### Net spin moment per atom and work function for a set of films with (100) faces

For 10 films with (100) faces, the table gives the net spin moment per atom and work function as calculated with PBEsol. The calculations were run in Quantum ESPRESSO.

| crystal | crystal structure | film | net moment per atom (μB) | work function (eV) |
|---|---|---|---|---|
| MnFeCo(100) | I4mm | 5.6 Å | 2.365 | 4.1 |
| MnFe3Co(100) | – | 11 Å, Mn at the surface | 2.509 | 4.2 |
| MnCu2Sn(100) | Ama2 | 4.3 Å | 0.957 | 4.4 |
| MnCuAs(100) | P4/nmm | 8.9 Å | 1.050 | 4.5 |
| Fe2CoNi(100) | I-4m2 | 5.2 Å | 2.019 | 4.7 |
| Co2NiCu(100) | I4/mmm | 3.4 Å | 1.075 | 4.8 |
| Ni3AuPd(100) | – | 7 Å, Au at the surface | 0.499 | 5.1 |
| Co2NiPt3(100) | C2/m | 6.5 Å | 0.988 | 5.5 |
| NaNiO2(100) | C2/m | 7.5 Å | 0.249 | 5.7 |
| VO2(100) | – | 11 Å, O at the surface | 0.333 | 5.8 |

There is a general tendency for the work function to fall as the net spin moment per atom rises, though not in every case. Co2NiCu(100) and MnCu2Sn(100) go against this. The net spin moment per atom of Co2NiCu(100) is larger (1.075 μB against 0.957 μB), but its work function is larger than that of MnCu2Sn(100) (4.8 eV against 4.4 eV). Of all the crystals here, MnFe3Co(100) has the largest net spin moment per atom (2.509 μB), while NaNiO2(100) has the smallest (0.249 μB).